Elastic constant C12, shear modulus and lattice parameter a across a set of crystals of space group Fm-3m that contain fluorine

The table below lists the elastic constant C12, shear modulus and lattice parameter a of 10 crystals of space group Fm-3m that contain fluorine. All values were calculated with PET-OMat-S in UPET.

| crystal | C12 (GPa) | shear modulus (GPa) | a (Å) |
|---|---|---|---|
| ZrNiF6 | 28.99 | 35.7 | 8.079 |
| Rb2SiF6 | 13.30 | 7.5 | 8.604 |
| Cs2NaInF6 | 23.87 | 16.9 | 9.064 |
| Cs2SiF6 | 12.54 | 6.0 | 9.052 |
| TiNiF6 | 32.26 | 38.2 | 7.796 |
| MgMnF6 | 23.77 | 40.0 | 7.676 |
| Tl2SiF6 | 16.12 | 5.1 | 8.649 |
| HfNiF6 | 30.27 | 37.2 | 8.039 |
| MnZnF6 | 36.27 | 34.3 | 7.743 |
| CoSnF6 | 26.18 | 32.3 | 8.086 |

The crystal with the highest shear modulus is MgMnF6 (40.0 GPa), and the one with the lowest shear modulus is Tl2SiF6 (5.1 GPa). There is a tendency in the table: where the lattice parameter a is larger, the shear modulus is usually lower. It is a tendency, not a strict law, so some crystals may not follow it.

We can see an exception when we compare Cs2NaInF6 with Tl2SiF6. Cs2NaInF6 has the larger lattice parameter a (9.064 Å against 8.649 Å), and yet its shear modulus of 16.9 GPa is higher than the 5.1 GPa of Tl2SiF6. Look at the series TiNiF6 38.2 GPa, ZrNiF6 35.7 GPa, HfNiF6 37.2 GPa. The crystals share all elements but one, and that one moves down a group. The shear modulus changes along the way, but not always in the same direction.